This table lists the mean nearest-neighbour distance and formation energy of 12 crystals of space group P-6m2 that contain phosphorus. All values were calculated with PBE in GPAW 26.7.0.

```
crystal    mean nearest-neighbour distance (Å)  formation energy (eV/atom)
Al4P2S3                                 2.4078                     -0.4811
ScAl2P3                                 2.5479                     -0.6991
InCd3As2P                               2.6852                      0.0271
Cs6AsP                                  3.6898                     -0.2033
Ta2NbP3                                 2.5431                     -0.9852
LiIr6P4                                 2.4039                     -0.4343
CsBa2PCl2                               3.3341                     -1.7194
Mn2PI                                   2.6133                     -0.0073
BaPbP                                   3.1301                     -0.5408
Sc2AlP3                                 2.6261                     -0.9897
Sc2BeP2Te                               2.3740                     -0.8074
Sr2Y2P2C                                2.7610                     -0.5610
```

For Cs6AsP the mean nearest-neighbour distance is 3.6898 Å. No crystal in the table goes above that. For Sc2BeP2Te it is 2.3740 Å, and none goes below. Look at the formation energy and mean nearest-neighbour distance columns side by side. No clear trend appears in this set.